For each of 17 crystals that contain fluorine, the density, effective electron mass and minimum direct gap were calculated with PBE+D3(BJ) in SIESTA and entered in the table below.

| crystal | structure | density (g/cm³) | electron mass (mₑ) | minimum direct gap (eV) |
|---|---|---|---|---|
| BaAuTeF | P4/nmm | 8.36 | 0.35 | 0.92 |
| CaPbF4 | R-3m | 5.65 | 0.59 | 4.94 |
| BaIF | P4/nmm | 5.44 | 0.44 | 4.18 |
| Cs2InAgF6 | Fm-3m | 5.23 | 0.42 | 2.00 |
| BaLiTeF | P4/nmm | 5.00 | 0.50 | 2.89 |
| ZnF2 | Pbcn | 4.87 | 0.43 | 4.01 |
| LiInF4 | R-3m | 4.64 | 0.58 | 3.88 |
| SrF2 | fluorite | 4.28 | 0.50 | 7.04 |
| Ca2ZnF6 | Immm | 3.76 | 0.61 | 5.42 |
| KAgSnF6 | F-43m | 3.63 | 0.52 | 1.53 |
| KAgSiF6 | F-43m | 3.33 | 0.58 | 3.38 |
| Ca2MgF6 | Immm | 3.20 | 0.54 | 6.77 |
| MgF2 | Pbcn | 3.10 | 0.52 | 6.97 |
| CaAlF5 | C2/c | 2.85 | 0.57 | 7.12 |
| NaBF4 | Cmcm | 2.55 | 0.62 | 8.36 |
| NaPF4 | Cmcm | 2.36 | 1.48 | 3.70 |
| K2MgH2F2 | I4/mmm | 2.15 | 0.67 | 4.88 |

- BaAuTeF shows the highest density in the table (8.36 g/cm³), K2MgH2F2 the lowest (2.15 g/cm³).
- On the whole, the effective electron mass is smaller where the density is higher.
- The tendency fails for CaPbF4 relative to SrF2: the density is higher for CaPbF4 (5.65 g/cm³, as against 4.28 g/cm³), whereas the effective electron mass is larger (0.59 mₑ, as against 0.50 mₑ).
- For the 3 crystals that contain barium, the mean density comes to 6.27 g/cm³. The remaining crystals average 3.69 g/cm³.